## Computed values for films with (010) faces: band gap, electron affinity and ionisation energy

The table below lists the band gap, electron affinity and ionisation energy of 10 films with (010) faces, all calculated with PBE in VASP 6.6.1. Before these calculations, the structures had been relaxed with PBEsol.

```
crystal         crystal structure    film  band gap (eV)  electron affinity (eV)  ionisation energy (eV)
SiGeO4(010)                  Cmmm  15.3 Å          2.318                   5.333                   7.650
CaHgF4(010)                  Cmmm  11.1 Å          1.897                   5.134                   7.030
Al2SiGeO7(010)                 Cm  11.8 Å          2.934                   4.161                   7.095
LiAuTe4(010)                 P2/c   4.4 Å          0.903                   4.071                   4.974
TaNbO5(010)                    Cm   7.7 Å          2.431                   4.008                   6.439
GeSnTeSe(010)                  Cm   4.2 Å          0.650                   3.843                   4.494
Si2N2O(010)                Cmc2_1   5.5 Å          2.652                   3.706                   6.358
RbHfAgTe3(010)             P2_1/m   8.3 Å          1.178                   3.428                   4.606
ZrHfO4(010)                    Pc   5.2 Å          3.954                   3.336                   7.290
RbBSe3(010)                P2_1/c  18.4 Å          1.655                   2.097                   3.752
```

In this set, SiGeO4(010) stands at the top in ionisation energy, with 7.650 eV, and RbBSe3(010) at the bottom, with 3.752 eV. Crystals with a higher ionisation energy tend to have a larger band gap as well, although the relation is not strict. Not every pair follows this rule. With 7.650 eV against 7.095 eV, SiGeO4(010) has a higher ionisation energy than Al2SiGeO7(010), but its band gap is smaller: 2.318 eV compared with 2.934 eV. Averaged over the 5 crystals that contain oxygen, the ionisation energy is 6.966 eV. For the remaining crystals the mean is 4.971 eV.